For 10 yttrium-doped crystals, the maximum gap near the Fermi level and change in volume per atom were calculated with r2SCAN, using the unnamed code. The results are given in the table below.

```
crystal     crystal structure                                                            defect  max. gap near the Fermi level (eV)  change in volume (%)
SrSc2O4                  Cmcm                                         Y-doped, cell of 42 atoms                                3.21                 -1.33
ZrSiO4               I4_1/amd                                         Y-doped, cell of 48 atoms                                5.15                  1.56
ThSnI6                  P-31c                                         Y-doped, cell of 32 atoms                                2.06                 -2.46
ScNbO4                   P2/c                                         Y-doped, cell of 24 atoms                                4.01                  2.22
Mg2Zn3CdO6                 Cm                                         Y-doped, cell of 36 atoms                                1.55                  3.20
ScN                 rock salt                                         Y-doped, cell of 54 atoms                                0.34                  1.12
Sr2GeO4                  Ama2                                         Y-doped, cell of 28 atoms                                2.25                  0.58
CaO                    I4/mmm  Y-doped, +3% biaxial strain in the (001) plane, cell of 32 atoms                                3.91                 -0.23
InN                  wurtzite                                         Y-doped, cell of 48 atoms                                0.26                  0.63
BaSrHfTiO6              F-43m                                         Y-doped, cell of 40 atoms                                3.17                 -1.23
```

The change in volume per atom ranges from -2.46 % for Y-doped ThSnI6 to 3.20 % for Y-doped Mg2Zn3CdO6. In this table, the change in volume per atom and the maximum gap near the Fermi level show no clear relation to each other.